The following entries cover 8 crystals of the NiAs type. Their volume per atom and lattice parameter c are calculated values, obtained with r2SCAN+rVV10 in VASP.

| crystal | volume per atom (Å³) | c (Å) |
|---|---|---|
| NiSe | 15.1 | 5.2393 |
| NiS | 13.0 | 5.1992 |
| NiSb | 17.0 | 5.1089 |
| NiTe | 18.1 | 5.2708 |
| ScTe | 25.5 | 6.9204 |
| ScN | 11.7 | 5.4968 |
| ZnSe | 18.8 | 6.1105 |
| BN | 5.4 | 4.0004 |

On the whole, the volume per atom is larger where the lattice parameter c is larger. Compared with NiSb, ScN has the larger lattice parameter c (5.4968 Å against 5.1089 Å) and yet the smaller volume per atom (11.7 Å³ against 17.0 Å³).

Of the crystals listed, ScTe has the largest volume per atom, at 25.5 Å³, and BN the smallest, at 5.4 Å³. The volume per atom increases steadily along the series NiS 13.0 Å³, NiSe 15.1 Å³, NiTe 18.1 Å³, in which one element is replaced by the next below it in its group.